**Change in volume per atom and distance to the site's neighbours for a set of arsenic-doped crystals**

The table below lists the change in volume per atom and distance to the site's neighbours of 9 arsenic-doped crystals. I calculated all values with CHGNet 0.3.0 in the chgnet package.

```
crystal    crystal structure                      defect  change in volume (%)  mean distance to neighbours (Å)
Cd5Te4S                  R3m  As-doped, cell of 30 atoms                 −1.34                            2.633
CaAl2Si2               P-3m1  As-doped, cell of 30 atoms                 −0.22                            2.614
AgInTe2                I-42d  As-doped, cell of 32 atoms                 −1.89                            2.608
SiC                 wurtzite  As-doped, cell of 36 atoms                  4.14                            2.267
Si4GeSnC2                 Pm  As-doped, cell of 32 atoms                 −0.24                            2.007
InSb             zinc blende  As-doped, cell of 32 atoms                 −1.41                            2.696
AlGaCu2S4              I-42m  As-doped, cell of 32 atoms                  0.92                            2.383
ZnS              zinc blende  As-doped, cell of 32 atoms                  0.65                            2.376
MgTe                wurtzite  As-doped, cell of 36 atoms                 −0.91                            2.584
```

I see a tendency for distance to the site's neighbours and change in volume per atom to move in opposite directions, with some exceptions. There are exceptions, such as As-doped AlGaCu2S4 and As-doped Si4GeSnC2: As-doped AlGaCu2S4 has the larger distance to the site's neighbours (2.383 Å against 2.007 Å), yet its change in volume per atom is larger (0.92 % against −0.24 %).

I also find an exception in As-doped Cd5Te4S and As-doped AgInTe2. With a larger distance to the site's neighbours than As-doped AgInTe2 (2.633 Å versus 2.608 Å), As-doped Cd5Te4S still has a larger change in volume per atom, −1.34 % versus −1.89 %. Of all entries, As-doped InSb has the largest distance to the site's neighbours, at 2.696 Å, and As-doped Si4GeSnC2 the smallest, at 2.007 Å.